Point defects in crystals that contain selenium: change in volume per atom and distance to the site's neighbours

All values in the table below are results of calculations with PBEsol in CP2K. They give the change in volume per atom and distance to the site's neighbours of 12 point defects in crystals that contain selenium.

```
crystal       crystal structure                      defect  change in volume (%)  mean distance to neighbours (Å)
GeSn4Te4Se                  R3m                      25% Sb                -2.772                            3.059
SnSe                  rock salt                    6.25% Bi                 0.433                            3.022
GeSn2Te2Se                 P3m1  Bi-doped, cell of 24 atoms                 0.348                            2.940
Ge5SnTe4Se2                  Cm                       10% C                -2.250                            2.873
MgSe                  rock salt  Cl-doped, cell of 54 atoms                 0.602                            2.869
LaY3Se4                   Pm-3m  Lu-doped, cell of 32 atoms                -1.795                            2.773
CdHgTeSe                   Pmm2                    12.5% Sb                -0.189                            2.751
AlCuSe2                   I-42d                      10% Ag                 1.242                            2.583
Zn2TeSe                   P-4m2                    12.5% Sb                -0.116                            2.576
InCuSe2                   I-42d  Pt-doped, cell of 32 atoms                -1.866                            2.468
ZnCdSeS                     R3m  Ga-doped, cell of 32 atoms                 1.288                            2.460
CdAg2SnSe2S2               Fmm2   O-doped, cell of 32 atoms                -2.452                            2.252
```

With respect to the change in volume per atom, the extremes are Ga-doped ZnCdSeS at 1.288 % and GeSn4Te4Se with 25% Sb at -2.772 %. No systematic dependence of the distance to the site's neighbours on the change in volume per atom can be discerned among the crystals listed.